## A comparison of surface energy and mean nearest-neighbour distance across films that contain tungsten

The table below lists the surface energy and mean nearest-neighbour distance of 11 films that contain tungsten, as calculated with PET-OMat-S in UPET 0.3.1.

```
crystal,crystal structure,film,surface energy (J/m²),mean nearest-neighbour distance (Å)
ZrTi2WC4(11-20),R-3m,6.2 Å,2.9,2.0608
WMo2C3(11-20),P-6m2,5.8 Å,3.5,2.0844
WP(100),Pnma,11.5 Å,2.1,2.4648
WMoSi4(010),P2_1/m,9.1 Å,2.0,2.5458
TiW4(100),C2/m,6.5 Å,3.4,2.6052
NbWSi4(100),Cmmm,6.8 Å,1.9,2.6082
WMo(010),Cmme,8.9 Å,3.0,2.6684
AgW3(010),Immm,8.8 Å,2.3,2.6859
NbW8(100),I4/mmm,19.0 Å,3.9,2.7091
Ta4W(100),I4/m,7.3 Å,2.8,2.7376
Nb2W(001),I4/mmm,9.7 Å,2.3,2.7576
```

The surface energy and the mean nearest-neighbour distance show no discernible correlation here. Within this set, the largest mean nearest-neighbour distance belongs to Nb2W(001) (2.7576 Å), while the smallest mean nearest-neighbour distance is found for ZrTi2WC4(11-20) (2.0608 Å).